## Films with (100) faces that contain oxygen compared by band gap, electron affinity and ionisation energy

Calculations with revTPSS in VASP 6.6.1 provided the band gap, electron affinity and ionisation energy of 12 films with (100) faces that contain oxygen, which are summarized in the table below. The crystal structures used here had been relaxed beforehand with PBEsol.

```
crystal,crystal structure,film,band gap (eV),electron affinity (eV),ionisation energy (eV)
LaCuSeO(100),P4/nmm,8.0 Å,1.481,2.1,3.588
BaZnSO(100),Cmcm,5.9 Å,2.261,2.3,4.595
HfO2(100),–,"9 Å, Hf at the surface",3.417,1.6,5.015
Hf3Sn2O10(100),–,"9 Å, Sn at the surface",0.626,4.9,5.479
Mg2SiSnO6(100),–,"10 Å, Sn at the surface",2.511,3.8,6.354
TaNbO5(100),Pmn2_1,7.7 Å,2.543,3.9,6.489
MgSiO3(100),–,"10 Å, Si at the surface",3.405,3.1,6.489
SiO2(100),P2_1,13.1 Å,1.967,4.5,6.509
Mg2SnO4(100),Pbam,7.8 Å,1.952,4.6,6.519
TaAlO4(100),C2/m,11.6 Å,4.059,3.6,7.651
TiO2(100),Pbcn,9.1 Å,2.552,5.2,7.794
MgTa2O6(100),P4_2/mnm,9.5 Å,3.452,4.6,8.075
```

- Of all entries, HfO2(100) shows the smallest electron affinity, 1.6 eV, and TiO2(100) the largest, 5.2 eV.
- When the crystals are compared pairwise, the one with the larger electron affinity mostly has the higher ionisation energy too.
- Against this trend, Hf3Sn2O10(100) has a larger electron affinity than TaAlO4(100) (4.9 eV versus 3.6 eV), and still the ionisation energy of Hf3Sn2O10(100) is lower: 5.479 eV against 7.651 eV.